Density of states near the Fermi level and work function of films that contain carbon: calculated values

The table below lists the density of states near the Fermi level and work function of 18 films that contain carbon. All values were calculated with WC in SIESTA 5.4.2. The atomic positions and cell shapes were taken from earlier relaxations carried out with PBEsol.

```
crystal         crystal structure    film  DOS within 0.2 eV of the Fermi level (states/eV per atom)  work function (eV)
TaVC(11-20)                  P3m1   6.0 Å                                                        1.0               3.231
Co2C(100)                    Pnnm  10.8 Å                                                        0.9               4.399
V2PC(11-20)              P6_3/mmc   6.1 Å                                                        0.8               4.262
Ta2C(001)                    Pbcn   8.1 Å                                                        0.7               3.179
Ti2CN(11-20)                 R-3m   6.0 Å                                                        0.6               3.415
Ti3NbCN3(010)                  Cm   6.0 Å                                                        0.4               3.322
Ti4CN3(110)                P4/mmm  10.6 Å                                                        0.4               3.107
TaC(110)              zinc blende  10.2 Å                                                        0.4               3.901
TaNbC2(11-20)                R-3m   9.4 Å                                                        0.4               3.822
LaNi2B2C(100)              I4/mmm   7.5 Å                                                        0.4               3.648
HfTa2C3(10-10)              P-3m1   8.3 Å                                                        0.4               4.250
ZrTa2C3(10-10)              P-3m1   8.3 Å                                                        0.3               4.126
Zr5CN4(100)                  C2/m   9.3 Å                                                        0.3               3.146
Hf2TiC2O(110)              I4/mmm   6.8 Å                                                        0.3               2.991
TiTa2C3(10-10)              P-3m1  10.8 Å                                                        0.3               4.108
Hf2Ta3C5(010)                Immm   6.8 Å                                                        0.2               3.348
Hf2TiC3(010)                 Immm   9.0 Å                                                        0.2               4.062
HfC(001)                rock salt  18.4 Å                                                        0.1               3.982
```

Among the crystals in the table, Co2C(100) has the largest work function, at 4.399 eV, and Hf2TiC2O(110) has the smallest work function, at 2.991 eV. Within this table, the density of states near the Fermi level and the work function show no clear relation to each other.